### Densities across a set of crystals of space group R3m

Calculated with PBEsol in VASP, the densities of 9 crystals of space group R3m are collected in the table below. Mean atomic masses in the table follow directly from the formulas and are not results of the calculations.

\begin{tabular}{lrr}
\hline
crystal & density (g/cm³) & mean atomic mass (u) \\
\hline
CoNiPt2Si2 & 11.603 & 93.99 \\
NiCu2Ag3Sn2 & 9.721 & 93.35 \\
In2Cd3O6 & 6.670 & 60.26 \\
AlInCdO4 & 6.148 & 45.46 \\
Na2TaNbO6 & 5.602 & 41.58 \\
Ga2In3As5 & 5.479 & 85.85 \\
Y2Sc2AlN5 & 5.114 & 36.47 \\
BeSiP2 & 2.499 & 24.76 \\
Si6C & 2.499 & 25.79 \\
\hline
\end{tabular}

Taken over the whole table, a higher density is mostly found together with a higher mean atomic mass. Compare Ga2In3As5 and AlInCdO4. Although the mean atomic mass of Ga2In3As5 is higher (85.85 u against 45.46 u), its density (5.479 g/cm³) is lower than the 6.148 g/cm³ of AlInCdO4. For Ga2In3As5, the volume per atom is 26.0 Å³, while for AlInCdO4 it is 12.3 Å³. That difference makes Ga2In3As5 the less dense of the two despite its heavier atoms.